Calculations with PBEsol, carried out in VASP 6.6.1, yielded the elastic constant C33 and volume per atom of the 12 crystals that contain aluminium shown in the table.

\begin{tabular}{lrrr}
\hline
crystal & structure & C33 (GPa) & volume per atom (Å³) \\
\hline
Al2GaBN4 & P3m1 & 483 & 9.6 \\
TaAlRu2 & P4/mmm & 448 & 14.4 \\
AlGaRu2 & P4/mmm & 336 & 13.3 \\
LaAl3C3 & P6\_3/mmc & 321 & 13.3 \\
ZrAlC2 & R-3m & 311 & 11.3 \\
V2Al & I4/mmm & 246 & 13.8 \\
Ti2Al5Co & P4/mmm & 213 & 14.5 \\
AlCuAg2 & I-4m2 & 169 & 14.8 \\
Al5As3P2 & R3m & 151 & 21.9 \\
AlGa4Sb2As3 & R3m & 122 & 25.2 \\
Al3InSb4 & R3m & 97 & 30.6 \\
AlI & NiAs type & 52 & 31.8 \\
\hline
\end{tabular}

A general tendency is observed for the elastic constant C33 to fall as the volume per atom rises. One departure is seen for TaAlRu2, whose volume per atom of 14.4 Å³ is larger than the 11.3 Å³ of ZrAlC2, while its elastic constant C33 of 448 GPa is higher than the 311 GPa of ZrAlC2. The elastic constant C33 ranges from 52 GPa for AlI to 483 GPa for Al2GaBN4. TaAlRu2 and Ti2Al5Co have nearly the same volume per atom (14.4 Å³ and 14.5 Å³), but clearly different values of elastic constant C33 (448 GPa and 213 GPa).